**Point defects in crystals that contain oxygen: density of states near the Fermi level, distance to the site's neighbours and change in volume per atom**

This table collects calculated density of states near the Fermi level, distance to the site's neighbours and change in volume per atom for 13 point defects in crystals that contain oxygen, obtained with r2SCAN as implemented in VASP 6.6.1.

| crystal | crystal structure | defect | DOS within 0.4 eV of the Fermi level (states/eV per atom) | mean distance to neighbours (Å) | change in volume (%) |
|---|---|---|---|---|---|
| NbPbO3 | cubic perovskite | 14.3% In | 0.32 | 2.9281 | -0.2 |
| Sr3AlO | Pm-3m | Cl-doped, cell of 40 atoms | 0.61 | 2.8466 | 3.8 |
| LaCeO2 | R-3m | Sr-doped, cell of 28 atoms | 1.11 | 2.5470 | 0.0 |
| CdO | rock salt | F-doped, cell of 32 atoms | 0.04 | 2.4505 | 1.3 |
| Y3TiO6 | P-62m | 8.33% P | 0.27 | 2.2975 | 5.3 |
| BaBiO3 | C2/m | 8.33% C | 0.15 | 2.2057 | -0.1 |
| La2BiO2 | I4/mmm | 10% Lu | 0.17 | 2.2010 | -2.0 |
| RuO2 | rutile | 12.5% Bi | 0.57 | 2.1539 | 4.8 |
| Re3MoO12 | Pmmm | Ta-doped, cell of 32 atoms | 0.16 | 1.9587 | 1.7 |
| IrO2 | Pa-3 | N-doped, cell of 24 atoms | 0.55 | 1.9497 | -0.1 |
| V3WO8 | Pmm2 | 12.5% N | 0.28 | 1.9090 | -1.3 |
| ReW3O12 | P4/mmm | N-doped, cell of 32 atoms | 0.12 | 1.8691 | 0.4 |
| Re2WO9 | P4/mmm | 5.56% N | 0.18 | 1.8678 | 0.8 |

Of all entries, Y3TiO6 with 8.33% P has the largest change in volume per atom (5.3 %) and La2BiO2 with 10% Lu the smallest (-2.0 %). The change in volume per atom and the distance to the site's neighbours show no clear relation in this table.